Longitudinal speed of sound, Young's modulus and Debye temperature of crystals that contain yttrium

Calculated longitudinal speed of sound, Young's modulus and Debye temperature for 10 crystals that contain yttrium. Method: PBEsol. Code: Quantum ESPRESSO 7.5.

| crystal | longitudinal speed of sound (km/s) | Young's modulus (GPa) | elastic Debye temperature (K) |
|---|---|---|---|
| YN (rock salt) | 7.6 | 309.29 | 629.1 |
| Y2ScInN4 (R3m) | 7.2 | 269.15 | 581.8 |
| YVO4 (I4_1/amd) | 6.9 | 135.22 | 486.1 |
| YRh3C (Pm-3m) | 5.9 | 235.20 | 418.6 |
| YRh2 (cubic Laves) | 5.3 | 192.00 | 358.0 |
| YInN2 (P3m1) | 5.2 | 94.94 | 322.0 |
| YVS4 (I4_1/amd) | 5.2 | 54.45 | 294.8 |
| YScSb2 (P4/mmm) | 4.5 | 95.92 | 281.5 |
| Y3Mg2Tl (P-3m1) | 4.0 | 71.69 | 252.9 |
| K3LaY2Te6 (C2/m) | 3.3 | 43.32 | 193.3 |

Most crystals here follow one pattern. The higher the longitudinal speed of sound, the higher the Debye temperature. A few break it.